This table covers 7 films with (001) faces that contain germanium. The work function, mean nearest-neighbour distance and maximum atomic spin moment shown for each were computed with PBE, and the runs were done in GPAW.

```
crystal        crystal structure    film  work function (eV)  mean nearest-neighbour distance (Å)  max. spin moment of an atom (μB)
CrGeTe2(001)                Pnnm   4.1 Å                4.27                                 2.75                             3.422
MnNi2Ge2(001)               Cmcm   9.9 Å                4.70                                 2.39                             3.161
MnGe(001)                  P2_13   7.1 Å                4.35                                 2.45                             3.005
FeMoGe2(001)                P2_1   9.8 Å                4.44                                 2.40                             2.201
Fe2SiGe(001)                P2_1  13.8 Å                4.54                                 2.33                             2.120
FeGe(001)                  P2_13   7.0 Å                4.41                                 2.39                             2.024
CoGe(001)                  P2_13   9.3 Å                4.48                                 2.37                             0.498
```

On the whole, a larger work function goes with a smaller mean nearest-neighbour distance, but not in every case. One exception is MnNi2Ge2(001), with a work function of 4.70 eV and a mean nearest-neighbour distance of 2.39 Å, compared with CoGe(001), with a work function of 4.48 eV and a mean nearest-neighbour distance of 2.37 Å. Its work function is larger, but its mean nearest-neighbour distance is larger. The mean nearest-neighbour distance spans from 2.33 Å for Fe2SiGe(001) to 2.75 Å for CrGeTe2(001).